### Crystals that contain carbon: volume per atom and density of states near the Fermi level

The table lists the volume per atom and density of states near the Fermi level of 8 crystals that contain carbon, calculated with PBE in SIESTA. Mean atomic masses are derived from the formulae and do not result from the calculations.

| crystal | structure | volume per atom (Å³) | DOS within 0.2 eV of the Fermi level (states/eV per atom) | mean atomic mass (u) |
|---|---|---|---|---|
| Hf6CO | P312 | 17.89 | 0.408 | 137 |
| La6ZnInC2 | P4/mmm | 28.68 | 1.029 | 104 |
| Ta3P2C | R32 | 14.59 | 0.678 | 103 |
| ZrAlWC | P-6m2 | 15.18 | 0.563 | 79 |
| TiTaC2 | P4/mmm | 10.76 | 0.299 | 63 |
| Nb2CS | P6_3/mmc | 13.89 | 0.428 | 57 |
| Si2GeSnC2 | Cm | 15.74 | 0.089 | 45 |
| AlFe3C | Pm-3m | 10.67 | 0.882 | 41 |

The largest volume per atom is found for La6ZnInC2, the smallest volume per atom for AlFe3C. The data show a general trend of mean atomic mass rising with volume per atom. For Si2GeSnC2 and Ta3P2C the trend does not hold: Si2GeSnC2 has the larger volume per atom (15.74 Å³, 14.59 Å³ for Ta3P2C), and its mean atomic mass of 45 u is lower than the 103 u of Ta3P2C.